## Mean nearest-neighbour distance and surface energy of films with (110) faces

Here are 8 films with (110) faces. Their mean nearest-neighbour distance and surface energy were calculated with PET-MAD-S 1.6+D3(BJ) in UPET 0.3.1.

```
crystal       crystal structure    film  mean nearest-neighbour distance (Å)  surface energy (J/m²)
Ba2S3(110)               I4_1md   4.3 Å                                2.619                  0.502
NbO2(110)                I4_1/a   3.4 Å                                1.929                  1.655
ZrGeTe4(110)             Cmc2_1   7.7 Å                                2.724                  0.760
SrCaSbI(110)             P4/mmm  16.5 Å                                3.165                  0.381
SrO(110)              rock salt   5.4 Å                                2.498                  1.671
TaP(110)                 I4_1md   4.7 Å                                2.484                  2.560
InP(110)            zinc blende   4.2 Å                                2.488                  0.715
NbP(110)                 I4_1md   7.0 Å                                2.446                  2.633
```

- The mean nearest-neighbour distance and the surface energy tend to move in opposite directions: larger mean nearest-neighbour distance, lower surface energy.
- An exception: TaP(110) has a larger mean nearest-neighbour distance than NbO2(110) (2.484 Å, 1.929 Å), and still its surface energy is higher (2.560 J/m², 1.655 J/m²).
- Mean surface energy: 1.969 J/m² for the 3 crystals that contain phosphorus, 0.994 J/m² for the others.